## Computed mean nearest-neighbour distance, surface energy, ionisation energy and band gap for films that contain zinc

Listed below are mean nearest-neighbour distance, surface energy, ionisation energy and band gap of 13 films that contain zinc. Every value was calculated with PBEsol using the unnamed plane-wave code.

```
crystal               crystal structure    film  mean nearest-neighbour distance (Å)  surface energy (J/m²)  ionisation energy (eV)  band gap (eV)
Sr2ZnAsP(110)                    Cmc2_1  12.2 Å                                2.613                  0.954                     2.7          0.721
ZnHg4Te4Se(11-20)                   R3m   9.0 Å                                2.666                  0.170                     5.0          0.738
MgZnO2(010)                      Pmc2_1  22.4 Å                                1.949                  1.307                     5.2          1.613
ZnInAsTe(11-20)                     R3m   4.3 Å                                2.488                  0.374                     5.2          1.622
Mg2Zn2CdTe5(010)                   Imm2   6.7 Å                                2.676                  0.349                     5.4          1.716
MgZnCdO3(010)                        Cm   8.3 Å                                1.955                  1.046                     5.7          1.312
Zn2CdHg3Se3S3(10-10)               P31m  12.4 Å                                2.407                  0.262                     5.7          0.986
MgZnSe2(11-20)                      R3m   8.2 Å                                2.432                  0.428                     6.0          2.263
Zn2SeS(11-20)                      P3m1   7.8 Å                                2.301                  0.388                     6.0          2.423
Zn4CdS5(11-20)                      R3m   7.7 Å                                2.289                  0.458                     6.1          2.201
ZnS(11-20)                       P6_3mc   3.8 Å                                2.234                  0.417                     6.2          3.029
ZnGeO3(100)                        Pnma   7.6 Å                                1.865                  1.124                     6.7          1.452
ZnMoO4(001)                        P2/c   9.7 Å                                1.812                  0.797                     7.7          2.695
```

A tendency is clear: where the ionisation energy is higher, the band gap is mostly larger too. Against the trend, the band gap of ZnGeO3(100) (1.452 eV) is smaller than that of MgZnSe2(11-20) (2.263 eV), even though the ionisation energy of ZnGeO3(100) is higher, 6.7 eV against 6.0 eV. In MgZnCdO3(010) versus ZnInAsTe(11-20) the tendency breaks down too. Although MgZnCdO3(010) has the higher ionisation energy, at 5.7 eV against 5.2 eV, the band gap of MgZnCdO3(010) (1.312 eV) is smaller than that of ZnInAsTe(11-20) (1.622 eV). The band gap is largest for ZnS(11-20) (3.029 eV) and smallest for Sr2ZnAsP(110) (0.721 eV).